The table below collects the gap between filled and empty levels and defect formation energy for 8 point defects in crystals that contain oxygen. Every value comes from a PBE calculation carried out in VASP 6.6.1.

| crystal | crystal structure | defect | gap between filled and empty levels (eV) | defect formation energy (eV) |
|---|---|---|---|---|
| MgZnO2 | R3m | O interstitial, cell of 29 atoms | 1.8 | 1.45 |
| MgTi2GeO6 | R3 | Mg vacancy, cell of 39 atoms | 1.3 | 3.41 |
| AlCo2O4 | Imma | Co-on-Al antisite, cell of 28 atoms | 0.5 | 4.62 |
| Ba2TiPbO6 | P4mm | O interstitial, cell of 31 atoms | 0.2 | 1.02 |
| Y2TaNbO8 | P2 | Nb-on-Y antisite (site 2 of 2), cell of 24 atoms | 0.0 | 5.37 |
| ScFeO3 | R3c | Sc vacancy, cell of 39 atoms | 0.0 | 9.11 |
| Mg3Zn2CdO6 | P3m1 | Mg vacancy (site 2 of 3), cell of 35 atoms | 0.0 | 8.34 |
| CdAl2O4 | spinel | Al vacancy, cell of 27 atoms | 0.0 | 10.69 |

Across the table, crystals with a higher defect formation energy tend to have a smaller gap between filled and empty levels, although the trend is not strict. One departure from this trend is the Mg vacancy in MgTi2GeO6: its defect formation energy of 3.41 eV is higher than that of the O interstitial in Ba2TiPbO6 (1.02 eV), yet its gap between filled and empty levels, 1.3 eV, is larger than the 0.2 eV of the O interstitial in Ba2TiPbO6. Among the crystals listed, the highest defect formation energy belongs to the Al vacancy in CdAl2O4 (10.69 eV) and the lowest defect formation energy to the O interstitial in Ba2TiPbO6 (1.02 eV).